## Crystals that contain carbon: formation energy and mean nearest-neighbour distance

For this part of the report we calculated the formation energy and mean nearest-neighbour distance of 19 crystals that contain carbon using PBE in VASP 6.6.1, and the results are collected in the table.

```
crystal            formation energy (eV/atom)  mean nearest-neighbour distance (Å)
LiScC2 (P4/nmm)                         -0.35                                1.772
Sc3NiBC3 (Cm)                           -0.48                                1.887
ZrCS (C2/m)                             -0.56                                1.916
VWSi2C4 (P3m1)                           0.18                                1.926
Si3Pb2C5 (P3m1)                          0.69                                1.984
TaCr2CN2 (Amm2)                         -0.52                                2.091
MoC2 (P6_222)                            1.17                                2.143
Nb2V2MoC5 (R-3m)                        -0.39                                2.158
Ta4CN3 (Cmmm)                           -0.83                                2.189
TaNb3CN3 (R3m)                          -0.91                                2.196
Ti2Ta3NbC6 (Pm)                         -0.77                                2.196
Nb2C (CdI2 type)                        -0.56                                2.197
Ta5MoC6 (Cmmm)                          -0.52                                2.214
Ta2Nb4C3N3 (Pc)                         -0.72                                2.240
Hf4CN2 (I4/mmm)                         -1.32                                2.244
ZrTaC2 (Pmm2)                           -0.19                                2.281
Nb4CS2N (P-3m1)                         -0.88                                2.305
Si3Ge4Sn2C (P3m1)                        0.38                                2.357
BaCd2TeC (P3m1)                          0.03                                2.637
```

In this table we could not see any clear relation between the mean nearest-neighbour distance and the formation energy. If we only looked at the mean nearest-neighbour distance, MoC2 and Nb2V2MoC5 would seem alike (2.143 Å and 2.158 Å), but the formation energy separates them clearly (1.17 eV/atom against -0.39 eV/atom).